For 8 films that contain selenium, the table shows surface energy, mean nearest-neighbour distance, electron affinity and ionisation energy. These are results of PBE calculations run in GPAW 26.7.0.

```
crystal,crystal structure,film,surface energy (J/m²),mean nearest-neighbour distance (Å),electron affinity (eV),ionisation energy (eV)
MgZnSe2(11-20),P3m1,8.3 Å,0.340,2.46,3.689,5.98
InAgSe2(110),I-42d,10.9 Å,0.265,2.60,4.696,5.61
SnPb2SeS2(11-20),P3m1,4.3 Å,0.139,2.70,3.225,4.64
Bi2Se3(001),Pnma,11.4 Å,0.177,2.74,4.228,5.52
Pt2TeSe2S(010),Cm,3.8 Å,0.416,2.37,4.705,4.85
TeSe(100),C2,16.5 Å,0.347,2.56,4.686,5.30
ZnCd2TeSe2(11-20),P3m1,8.8 Å,0.252,2.57,4.162,5.56
SnPbSe2(11-20),R-3m,4.3 Å,0.147,2.79,3.412,4.69
```

As a rule, though with exceptions, a crystal with a larger mean nearest-neighbour distance here has a lower surface energy. One exception: InAgSe2(110) has a larger mean nearest-neighbour distance than ZnCd2TeSe2(11-20), 2.60 Å against 2.57 Å, but a higher surface energy, 0.265 J/m² against 0.252 J/m². The 3 crystals that contain tellurium have a mean surface energy of 0.338 J/m². The others average 0.214 J/m².